This table gives the formation energies for 12 crystals of space group I4/mmm that contain phosphorus. The values come from calculations with PBE, done in CP2K. The mean atomic mass in the table was not calculated. It is taken from the formula.

```
crystal     formation energy (eV/atom)  mean atomic mass (u)
LaY3P4                         -1.6405                 66.19
Lu2Sc2As3P                     -1.4462                 86.95
LaNi2P2                        -0.9781                 63.65
CaPd2P2                        -0.8412                 62.97
CsTi2P2                        -0.8061                 58.12
CsHf2P2                        -0.7503                110.37
TaP2                           -0.5590                 80.97
CaAg2P2                        -0.3971                 63.55
LiCu2P2                        -0.3332                 39.20
Al3Sb2P                        -0.0193                 59.24
Ga3Sb2P                         0.0583                 80.61
Bi4P                            0.2859                173.38
```

The formation energy is highest for Bi4P, with 0.2859 eV/atom. It is lowest for LaY3P4, with -1.6405 eV/atom. In this table, the formation energy and the mean atomic mass show no clear relation.